### Computed formation energy and volume per atom for a set of crystals of space group P4/mmm

Listed below are the formation energy and volume per atom of 14 crystals of space group P4/mmm, as obtained from calculations at the PET-OMat-S level with UPET.

| crystal | formation energy (eV/atom) | volume per atom (Å³) |
|---|---|---|
| HfTiSi2 | −0.4645 | 18.005 |
| CuAgCl2 | −0.4096 | 19.590 |
| PdRuSi2 | −0.3745 | 13.492 |
| LiPdPt6 | −0.2352 | 15.004 |
| V6PdPt | −0.1761 | 13.948 |
| Mn2PdIr | −0.1683 | 14.662 |
| AlCo6Mo | −0.1311 | 11.353 |
| AuSn | −0.0776 | 22.476 |
| InAg6Sn | −0.0262 | 19.226 |
| SmY | 0.0116 | 32.991 |
| AuAs3 | 0.1060 | 20.298 |
| MnMo | 0.1132 | 13.350 |
| TaCu | 0.1196 | 15.073 |
| MnSn | 0.2241 | 18.743 |

Taken across the table, formation energy and volume per atom vary without any evident pattern between them.